Minimum direct gap, volume per atom and density of crystals that contain silver

For each of 9 crystals that contain silver, the table gives minimum direct gap, volume per atom and density. These are r2SCAN results obtained with the unnamed code.

```
crystal                    minimum direct gap (eV)  volume per atom (Å³)  density (g/cm³)
AgP2 (P2_1/c)                                 0.89                 18.95            4.961
TaNbAg2O6 (R3)                                2.39                 12.18            7.981
TaAgO3 (cubic perovskite)                     2.67                 12.40            9.022
AlAgS2 (P6_3/mmc)                             2.26                 19.65            4.202
TlAgS (Pnma)                                  0.65                 24.31            7.838
AlAgSe2 (P6_3/mmc)                            1.49                 23.18            5.244
AlAgO2 (P6_3/mmc)                             3.00                 11.01            6.293
TlAgSe (Pnma)                                 0.92                 24.77            8.742
TlAgTe (Pnma)                                 0.99                 28.51            8.539
```

- TaAgO3 has the highest density in the table (9.022 g/cm³), AlAgS2 the lowest (4.202 g/cm³).
- The data show no clear dependence of density on volume per atom.
- For each crystal, density is the mean atomic mass divided by the volume per atom. In u and Å³, this ratio multiplied by 1.6605 is in g/cm³.
- Mean density: 5.246 g/cm³ for the 3 crystals that contain aluminium, 7.847 g/cm³ for the rest.